### Table of longitudinal speed of sound, Poisson's ratio, transverse speed of sound and density for crystals of three elements

The table lists longitudinal speed of sound, Poisson's ratio, transverse speed of sound and density for 18 crystals of three elements, calculated with PET-OMat-S in UPET 0.3.1.

\begin{tabular}{lrrrr}
\hline
crystal & longitudinal speed of sound (km/s) & Poisson's ratio & transverse speed of sound (km/s) & density (g/cm³) \\
\hline
ScTiN2 (P-3m1) & 9.65 & 0.2097 & 5.851 & 4.78 \\
ZrNbB4 (Immm) & 9.18 & 0.1611 & 5.834 & 6.43 \\
Al3PN2 (Imm2) & 9.23 & 0.2489 & 5.334 & 2.91 \\
Ge2SiN4 (Cc) & 8.53 & 0.2618 & 4.843 & 4.95 \\
VWO5 (Pmma) & 7.48 & 0.2897 & 4.071 & 6.37 \\
Ti3Si3N8 (R3) & 8.71 & 0.3698 & 3.959 & 3.57 \\
HfTi3N2 (Amm2) & 6.79 & 0.2611 & 3.858 & 7.32 \\
Mo6As5P (P-62m) & 6.30 & 0.2448 & 3.661 & 8.49 \\
Hf3Si3N8 (R3) & 6.01 & 0.2887 & 3.277 & 7.33 \\
ScInN2 (R3m) & 6.12 & 0.3337 & 3.060 & 5.08 \\
Hf3Sn3N8 (R-3m) & 5.72 & 0.3064 & 3.022 & 8.81 \\
CoNi7Si4 (P-3m1) & 6.28 & 0.3620 & 2.921 & 7.39 \\
ScNbSi2 (Amm2) & 5.84 & 0.3448 & 2.845 & 4.73 \\
Ti2AlCu (I4/mmm) & 5.80 & 0.3563 & 2.739 & 5.09 \\
Al4CuPt3 (R3) & 4.77 & 0.3422 & 2.335 & 10.77 \\
LaNiSb (half-Heusler) & 4.27 & 0.2973 & 2.294 & 7.32 \\
ZrPdGe2 (Pmc2\_1) & 4.56 & 0.3465 & 2.211 & 7.87 \\
CeFeRu (Imma) & 3.78 & 0.4138 & 1.448 & 9.67 \\
\hline
\end{tabular}

- In this table, a higher density usually comes with a lower longitudinal speed of sound.
- An exception: ZrNbB4 has a higher density than ScNbSi2 (6.43 g/cm³ against 4.73 g/cm³), yet its longitudinal speed of sound is higher (9.18 km/s against 5.84 km/s).
- With almost equal densities, 4.78 g/cm³ for ScTiN2 and 4.73 g/cm³ for ScNbSi2, the two crystals still differ clearly in longitudinal speed of sound: 9.65 km/s against 5.84 km/s.